**Survey of maximum atomic spin moment and maximum gap near the Fermi level across point defects in crystals that contain cobalt**

This section reports calculated maximum atomic spin moment and maximum gap near the Fermi level for 10 point defects in crystals that contain cobalt. All values come from PBE calculations carried out in Quantum ESPRESSO 7.5.

| crystal | crystal structure | defect | max. spin moment of an atom (μB) | max. gap near the Fermi level (eV) |
|---|---|---|---|---|
| LiCoO2 | R-3m | P-doped, cell of 28 atoms | 0.18 | 0.65 |
| NaCoO2 | R-3m | Co vacancy, cell of 27 atoms | 0.35 | 0.49 |
| ZnCoO3 | R-3 | O interstitial, cell of 41 atoms | 0.70 | 0.51 |
| Na5CoSO2 | P4/mmm | B interstitial, cell of 37 atoms | 1.65 | 0.63 |
| BeCo2O3 | Imm2 | Be vacancy, cell of 29 atoms | 2.10 | 0.23 |
| AlCo2O4 | Imma | Co-on-Al antisite, cell of 28 atoms | 2.28 | 0.39 |
| Li2NbCo3O8 | P6_3mc | Nb-on-Co antisite, cell of 28 atoms | 2.37 | 0.48 |
| CoNiC2O6 | R-3 | Cu-doped, cell of 40 atoms | 2.55 | 0.35 |
| CoCO3 | R-3c | 25% Cu | 2.60 | 0.87 |
| MnCoF4 | Cmm2 | Cl-doped, cell of 24 atoms | 4.19 | 0.60 |

The maximum gap near the Fermi level ranges from 0.23 eV for the Be vacancy in BeCo2O3 up to 0.87 eV for CoCO3 with 25% Cu. There is no evident trend linking the maximum atomic spin moment to the maximum gap near the Fermi level across these entries.